VASP 6.6.1 was used with LDA to calculate the formation energy and mean nearest-neighbour distance of 10 crystals that contain titanium. The table gives the results. The mean atomic mass comes from the formula alone. No calculation is needed for it.

```
crystal,structure,formation energy (eV/atom),mean atomic mass (u),mean nearest-neighbour distance (Å)
ZrTiO4,R-3m,-3.52,33.85,2.07
Ti3MoC4,I4/mmm,-0.76,35.95,2.13
HfTi2VO8,Cmmm,-3.36,37.76,1.93
Sr2TiNbO6,P4/mmm,-3.46,41.20,2.10
BaSrTi2O6,P4/mmm,-3.56,41.67,2.11
TiNbSi4,C2/m,-0.58,42.19,2.48
TiIn2NiO6,P-6m2,-2.10,43.22,1.94
SrTiNbPbO6,I-4,-3.01,53.16,2.10
TiTaAlC,P6_3mc,-0.71,66.95,2.28
TiNb2Cu6Pt,P4mm,-0.08,81.00,2.54
```

For TiNb2Cu6Pt, the mean nearest-neighbour distance is 2.54 Å. No other crystal here reaches that. At the other end stands HfTi2VO8, with 1.93 Å. In most pairs of crystals, the one with the larger mean nearest-neighbour distance also has the higher formation energy.

Check BaSrTi2O6 and TiIn2NiO6 for yourself. BaSrTi2O6 has the larger mean nearest-neighbour distance (2.11 Å, against 1.94 Å for TiIn2NiO6), yet its formation energy (−3.56 eV/atom) is lower than that of TiIn2NiO6 (−2.10 eV/atom). With 2.13 Å and 2.11 Å, the mean nearest-neighbour distance of Ti3MoC4 and BaSrTi2O6 is nearly the same. The formation energy of Ti3MoC4 is −0.76 eV/atom, that of BaSrTi2O6 is −3.56 eV/atom.

Not every crystal here is known to be makeable. Some exist only on paper. Calculations like these cannot settle that.